The data set covers 8 films that contain fluorine. For each of them it gives the mean nearest-neighbour distance and work function, calculated with PBEsol using Quantum ESPRESSO.

```
crystal       crystal structure    film  mean nearest-neighbour distance (Å)  work function (eV)
InCuF4(100)                C2/m   6.9 Å                                 2.01                 5.3
CoF2(100)                rutile   6.9 Å                                 1.96                 5.6
Cd2NF(11-20)               R-3m   5.2 Å                                 2.25                 4.7
Li2CrF6(100)           P4_2/mnm   4.6 Å                                 1.75                 7.5
MgFeF4(100)                Cmmm  10.0 Å                                 1.98                 5.2
PdF4(100)                I4_1md   9.9 Å                                 1.90                 8.7
VF2(001)                 rutile   4.9 Å                                 1.99                 2.8
RhF3(11-20)                R-3c   7.3 Å                                 1.94                 6.9
```

The largest work function in the table belongs to PdF4(100), at 8.7 eV, and the smallest to VF2(001), at 2.8 eV. Sorting by work function brings out a trend: the mean nearest-neighbour distance is mostly smaller where the work function is larger, even if not in every case. Not every pair follows this. InCuF4(100) has a larger work function than MgFeF4(100), 5.3 eV against 5.2 eV, yet its mean nearest-neighbour distance is larger: 2.01 Å against 1.98 Å.